# Germanium vacancies and their calculated maximum gap near the Fermi level and defect formation energy

Using GPAW with r2SCAN, the maximum gap near the Fermi level and defect formation energy were calculated for 11 germanium vacancies, and the results are collected below.

| crystal | crystal structure | defect | max. gap near the Fermi level (eV) | defect formation energy (eV) |
|---|---|---|---|---|
| SiGe5N8 | I-4 | Ge vacancy (site 2 of 2), cell of 27 atoms | 1.2 | 8.088 |
| Ge4Te3S | Pm | Ge vacancy (next to 2 S and 2 Te), cell of 31 atoms | 0.6 | -0.281 |
| SiGe3 | C2/m | Ge vacancy (next to 3 Ge and 1 Si), cell of 31 atoms | 0.2 | 3.270 |
| Si5Ge7N16 | P1 | Ge vacancy (site 6 of 7), cell of 27 atoms | 3.2 | 9.092 |
| In2Ge2O7 | Fd-3m | Ge vacancy, cell of 43 atoms | 1.0 | 12.088 |
| Ti2Pt2SiGe | R3m | Ge vacancy, cell of 23 atoms | 0.2 | 3.887 |
| SiGe2SnO8 | P2 | Ge vacancy (site 2 of 2), cell of 23 atoms | 1.8 | 11.377 |
| SiGe4 | I-4m2 | Ge vacancy (site 2 of 5), cell of 49 atoms | 0.3 | 3.534 |
| YTaGe2O8 | I-4m2 | Ge vacancy (site 2 of 2), cell of 35 atoms | 2.3 | 10.383 |
| ZnGeN2 | R-3m | Ge vacancy, cell of 27 atoms | 1.5 | 5.193 |
| Ge2TeSe | P3m1 | Ge vacancy (site 4 of 6), cell of 35 atoms | 0.6 | 0.200 |

The defect formation energy ranges from -0.281 eV for the Ge vacancy in Ge4Te3S to 12.088 eV for the Ge vacancy in In2Ge2O7. Crystals with a larger maximum gap near the Fermi level tend to have a higher defect formation energy as well. The Ge vacancy in Ge4Te3S and the Ge vacancy in Ti2Pt2SiGe run against this tendency. The maximum gap near the Fermi level of the Ge vacancy in Ge4Te3S is larger (0.6 eV against 0.2 eV), yet its defect formation energy is lower (-0.281 eV against 3.887 eV). Separating the table into the 3 crystals that contain oxygen and the rest gives mean values of defect formation energy of 11.283 eV and 4.123 eV, respectively.

Each defect is taken to be neutral, and the reference for exchanged atoms is the pure elements.